**Calculated ionisation energy and mean nearest-neighbour distance for films with (100) faces**

Calculated values of ionisation energy and mean nearest-neighbour distance for 9 films with (100) faces follow. Method: PBE, program: VASP 6.6.1.

```json
[
  {"crystal": "LaZnSbO(100)", "crystal structure": "P4/nmm", "film": "6.4 Å", "ionisation energy (eV)": 2.87, "mean nearest-neighbour distance (Å)": 2.48},
  {"crystal": "Ga3SbAsP(100)", "crystal structure": "Imm2", "film": "4.1 Å", "ionisation energy (eV)": 4.72, "mean nearest-neighbour distance (Å)": 2.41},
  {"crystal": "Ga5Sb4As(100)", "crystal structure": "Imm2", "film": "4.3 Å", "ionisation energy (eV)": 4.90, "mean nearest-neighbour distance (Å)": 2.57},
  {"crystal": "Sr2TiSnO6(100)", "crystal structure": "P4/mbm", "film": "5.7 Å", "ionisation energy (eV)": 5.54, "mean nearest-neighbour distance (Å)": 2.03},
  {"crystal": "Sr2ZrHfO6(100)", "crystal structure": "I4/m", "film": "11.6 Å", "ionisation energy (eV)": 5.95, "mean nearest-neighbour distance (Å)": 2.13},
  {"crystal": "SrSnO3(100)", "crystal structure": "Pnma", "film": "11.6 Å", "ionisation energy (eV)": 6.02, "mean nearest-neighbour distance (Å)": 2.14},
  {"crystal": "YClO(100)", "crystal structure": "P4/nmm", "film": "7.8 Å", "ionisation energy (eV)": 6.19, "mean nearest-neighbour distance (Å)": 2.41},
  {"crystal": "LaTaSi2O8(100)", "crystal structure": "I-4m2", "film": "6.9 Å", "ionisation energy (eV)": 7.16, "mean nearest-neighbour distance (Å)": 1.74},
  {"crystal": "MgSiO3(100)", "crystal structure": "C2/m", "film": "6.3 Å", "ionisation energy (eV)": 7.71, "mean nearest-neighbour distance (Å)": 1.73}
]
```

Crystals with a larger mean nearest-neighbour distance mostly have a lower ionisation energy. Counterexample: YClO(100), mean nearest-neighbour distance 2.41 Å, ionisation energy 6.19 eV, against Sr2TiSnO6(100), mean nearest-neighbour distance 2.03 Å, ionisation energy 5.54 eV. The mean nearest-neighbour distance is larger for YClO(100), the ionisation energy higher. Of all entries, Ga5Sb4As(100) reaches the largest mean nearest-neighbour distance (2.57 Å), while MgSiO3(100) has the smallest (1.73 Å).